Formation energy and volume per atom for a set of crystals of space group Cmmm

For 11 crystals of space group Cmmm, the table shows the formation energy and volume per atom. These were obtained from PET-MAD-S 1.6 calculations in UPET.

| crystal | formation energy (eV/atom) | volume per atom (Å³) |
|---|---|---|
| ZrHf5C2N4 | −1.70 | 12.030 |
| NbNF | −1.68 | 12.608 |
| GaIn3S4 | −0.56 | 21.892 |
| Ta2Se5 | −0.51 | 28.318 |
| HfTiSi2 | −0.46 | 15.964 |
| HfTiGe2 | −0.45 | 17.154 |
| Li7Sn2 | −0.42 | 17.665 |
| WMoSi2Ge2 | −0.15 | 14.170 |
| HfTiC2 | −0.12 | 12.361 |
| V5In | 0.02 | 14.557 |
| Ta2Ag | 0.30 | 17.567 |

The volume per atom is largest for Ta2Se5, with 28.318 Å³. It is smallest for ZrHf5C2N4, with 12.030 Å³. The data give no clear trend between the volume per atom and the formation energy. Consider HfTiC2 12.361 Å³, HfTiSi2 15.964 Å³, HfTiGe2 17.154 Å³. Only one element changes, going down its group. The volume per atom grows each time. For NbNF and HfTiC2, the volume per atom is nearly the same, 12.608 Å³ against 12.361 Å³. The formation energy differs clearly, −1.68 eV/atom against −0.12 eV/atom.